This entry collects gap between filled and empty levels and maximum atomic spin moment for 13 point defects in crystals that contain potassium. The values come from r2SCAN calculations carried out in VASP.

| crystal | crystal structure | defect | gap between filled and empty levels (eV) | max. spin moment of an atom (μB) |
|---|---|---|---|---|
| K2Al2Sb2O7 | P-3m1 | Si-doped, cell of 26 atoms | 2.1 | 0.2 |
| KIF4 | I4/mcm | Te-doped, cell of 24 atoms | 1.6 | 0.5 |
| KSn2Cl5 | I4/mcm | 12.5% In | 0.8 | 0.4 |
| RbKIBr | P4/mmm | Se-doped, cell of 32 atoms | 0.8 | 0.5 |
| K2PtCl4 | P4/mmm | S-doped, cell of 28 atoms | 0.7 | 0.4 |
| K6Si2O7 | P2_1/c | H interstitial, cell of 31 atoms | 0.5 | 0.1 |
| K2CO3 | C2/c | 12.5% B | 0.4 | 0.3 |
| K2MnS2 | Ibam | 12.5% As | 0.2 | 4.3 |
| K4CdP2 | R-3m | K vacancy (9-fold site), cell of 27 atoms | 0.0 | 0.1 |
| K3NaSe2O8 | P-3m1 | Nb-doped, cell of 42 atoms | 0.0 | 0.5 |
| KCl | rock salt | 6.25% O | 0.0 | 0.8 |
| KVH3 | cubic perovskite | Mo-doped, cell of 40 atoms | 0.0 | 2.6 |
| K2NaAlF6 | Fm-3m | K vacancy, cell of 39 atoms | 0.0 | 0.0 |

Knowing the maximum atomic spin moment of a crystal in this set gives little indication of its gap between filled and empty levels. The largest maximum atomic spin moment here belongs to K2MnS2 with 12.5% As (4.3 μB), and the smallest to the K vacancy in K2NaAlF6 (0.0 μB).